For 9 crystals of space group Cm that contain sulfur, the density, Poisson's ratio, Young's modulus and Debye temperature were calculated with Stillinger-Weber, using LAMMPS 22 Jul 2025. The results are collected in the table that follows.

```
crystal     density (g/cm³)  Poisson's ratio  Young's modulus (GPa)  elastic Debye temperature (K)
Zn5HgTe5S             6.010            0.339                  61.22                          215.8
ZnCdHgS3              5.684            0.325                  71.06                          254.4
Cd3TeSeS              5.571            0.265                  72.51                          244.5
Zn2CdHgS4             5.339            0.324                  87.57                          295.3
Zn5SeS4               4.322            0.344                  76.88                          314.3
Cd5SeS4               5.032            0.230                  96.52                          313.4
ZnCd2Hg2S5            5.928            0.310                  74.95                          254.1
Hg5SeS4               7.821            0.341                  61.66                          194.2
Zn2Cd3HgS6            5.158            0.292                  84.93                          294.4
```

Broadly speaking, density and Debye temperature move in opposite directions in this table. The trend fails for ZnCdHgS3 against Cd3TeSeS: ZnCdHgS3 leads in density (5.684 g/cm³ against 5.571 g/cm³), but its Debye temperature is higher (254.4 K against 244.5 K). The highest Debye temperature in the table belongs to Zn5SeS4 (314.3 K), the lowest to Hg5SeS4 (194.2 K). In the series Zn5SeS4 314.3 K, Cd5SeS4 313.4 K, Hg5SeS4 194.2 K, only one element changes, moving down a group of the periodic table, and the Debye temperature falls at every step. Those 6 crystals that contain mercury average 251.4 K in Debye temperature, while the remaining ones average 290.7 K.